I ran TPSS calculations in VASP 6.6.1 for 14 crystals that contain lead, and the table collects the resulting mean nearest-neighbour distance, effective hole mass and effective electron mass. One caveat: whether all of these crystals can be made is not something this kind of calculation answers, and some exist only on paper.

```json
[
  {"crystal": "Sc2ZrPbO6", "structure": "R32", "mean nearest-neighbour distance (Å)": 2.066, "hole mass (mₑ)": 3.0, "electron mass (mₑ)": 0.74},
  {"crystal": "PbSO3", "structure": "P2_1/m", "mean nearest-neighbour distance (Å)": 1.754, "hole mass (mₑ)": 2.3, "electron mass (mₑ)": 0.64},
  {"crystal": "ZrIn2PbO6", "structure": "R32", "mean nearest-neighbour distance (Å)": 2.101, "hole mass (mₑ)": 2.0, "electron mass (mₑ)": 0.85},
  {"crystal": "ZrAl2PbO6", "structure": "R32", "mean nearest-neighbour distance (Å)": 1.976, "hole mass (mₑ)": 1.2, "electron mass (mₑ)": 1.32},
  {"crystal": "Si4GePbN8", "structure": "R3m", "mean nearest-neighbour distance (Å)": 1.888, "hole mass (mₑ)": 1.0, "electron mass (mₑ)": 0.32},
  {"crystal": "TiSnPb2O6", "structure": "I4mm", "mean nearest-neighbour distance (Å)": 2.089, "hole mass (mₑ)": 0.6, "electron mass (mₑ)": 0.32},
  {"crystal": "ScTaPb2O6", "structure": "Amm2", "mean nearest-neighbour distance (Å)": 2.064, "hole mass (mₑ)": 0.6, "electron mass (mₑ)": 0.78},
  {"crystal": "Sr2TiPbO6", "structure": "P4/mmm", "mean nearest-neighbour distance (Å)": 2.163, "hole mass (mₑ)": 0.6, "electron mass (mₑ)": 0.20},
  {"crystal": "ScTaPb2O6", "structure": "Fm-3m", "mean nearest-neighbour distance (Å)": 2.182, "hole mass (mₑ)": 0.5, "electron mass (mₑ)": 0.27},
  {"crystal": "CdPbSe2", "structure": "R-3m", "mean nearest-neighbour distance (Å)": 2.928, "hole mass (mₑ)": 0.5, "electron mass (mₑ)": 0.20},
  {"crystal": "HfTiPb2O6", "structure": "Fm-3m", "mean nearest-neighbour distance (Å)": 2.152, "hole mass (mₑ)": 0.4, "electron mass (mₑ)": 0.80},
  {"crystal": "KPbF3", "structure": "cubic perovskite", "mean nearest-neighbour distance (Å)": 2.613, "hole mass (mₑ)": 0.4, "electron mass (mₑ)": 0.76},
  {"crystal": "Pb2SeS", "structure": "P3m1", "mean nearest-neighbour distance (Å)": 2.953, "hole mass (mₑ)": 0.3, "electron mass (mₑ)": 0.30},
  {"crystal": "MgPb2Se2S", "structure": "P3m1", "mean nearest-neighbour distance (Å)": 2.892, "hole mass (mₑ)": 0.2, "electron mass (mₑ)": 0.25}
]
```

If you compare effective hole masses and mean nearest-neighbour distances, the crystals with the larger effective hole masses mostly have the smaller mean nearest-neighbour distances. An example that does not fit is Sc2ZrPbO6 against Si4GePbN8: 3.0 mₑ against 1.0 mₑ in effective hole mass, but 2.066 Å against 1.888 Å in mean nearest-neighbour distance, so the mean nearest-neighbour distance of Sc2ZrPbO6 is larger. Looking at the effective hole mass, the range runs from 0.2 mₑ for MgPb2Se2S up to 3.0 mₑ for Sc2ZrPbO6.